### Distance to the site's neighbours and change in volume per atom of point defects in crystals that contain selenium

The table below lists the distance to the site's neighbours and change in volume per atom of 8 point defects in crystals that contain selenium, as calculated with PET-OMat-S+D3(BJ) in UPET.

| crystal | crystal structure | defect | mean distance to neighbours (Å) | change in volume (%) |
|---|---|---|---|---|
| Bi3Sb3Te8Se | Cm | Sn-doped, cell of 30 atoms | 3.1275 | -0.94 |
| Ga2In6Se5S3 | Pm | 10% Br | 2.7451 | 1.01 |
| MoSeS | P3m1 | 25% Br | 2.6825 | 0.87 |
| GaInSeS | P-6m2 | Cd-doped, cell of 32 atoms | 2.6572 | -0.48 |
| Ga2In2TeSe3 | P3m1 | 12.5% Ge, −3% biaxial strain in the (0001) plane | 2.5738 | -0.22 |
| Cd2SeS | R3m | 14.3% As, −3% biaxial strain in the (0001) plane | 2.5448 | 0.60 |
| Mo2Se3S | P3m1 | Cl-doped, cell of 24 atoms | 2.4788 | 0.62 |
| ZnHgSeS | P3m1 | As-doped, cell of 36 atoms | 2.3975 | 0.15 |

The extremes of the distance to the site's neighbours in this set are Sn-doped Bi3Sb3Te8Se, at 3.1275 Å, and As-doped ZnHgSeS, at 2.3975 Å, the former being the largest and the latter the smallest. Knowing the distance to the site's neighbours of a crystal in the table gives little indication of its change in volume per atom.